For 9 crystals of space group I-4m2 that contain gallium, the density of states near the Fermi level and density were calculated in CP2K 2026.2 at the LDA level and are listed in the table. Only the mean atomic mass is not a calculated value. It is derived from the formula.

\begin{tabular}{lrrr}
\hline
crystal & mean atomic mass (u) & DOS within 0.2 eV of the Fermi level (states/eV per atom) & density (g/cm³) \\
\hline
GaGeSbS4 & 56 & 0.13 & 4.58 \\
MgTi2Ga & 47 & 1.15 & 4.86 \\
Ga3AsN2 & 52 & 0.09 & 6.04 \\
MgGaIn2 & 81 & 0.37 & 6.19 \\
Ga2GeTe2Se2 & 89 & 0.47 & 6.31 \\
GaGeSbTe4 & 111 & 0.52 & 6.50 \\
MgGaCu2 & 55 & 0.29 & 6.78 \\
Ga2InBi2P & 117 & 0.12 & 6.86 \\
GaIn2Bi3 & 154 & 0.10 & 7.42 \\
\hline
\end{tabular}

- The density mostly follows the mean atomic mass. A crystal whose mean atomic mass is higher usually also has a higher density.
- GaGeSbS4 and Ga3AsN2 break the pattern. GaGeSbS4 has the higher mean atomic mass, 56 u to 52 u, but its density is lower, 4.58 g/cm³ to 6.04 g/cm³.
- Volume per atom explains why GaGeSbS4 is less dense than Ga3AsN2. It is 20.320 Å³ for GaGeSbS4 and 14.308 Å³ for Ga3AsN2, a large enough gap to offset the heavier atoms of GaGeSbS4.
- Likewise, MgGaIn2 has a higher mean atomic mass than MgGaCu2 (81 u against 55 u) but a density that is lower (6.19 g/cm³ against 6.78 g/cm³).
- MgGaIn2 has the heavier atoms but still the lower density. The reason is its volume per atom of 21.723 Å³, against 13.530 Å³ for MgGaCu2. Density is mass over volume, and here the volume difference dominates.
- Close in mean atomic mass (56 u against 55 u), GaGeSbS4 and MgGaCu2 still differ clearly in density (4.58 g/cm³ against 6.78 g/cm³).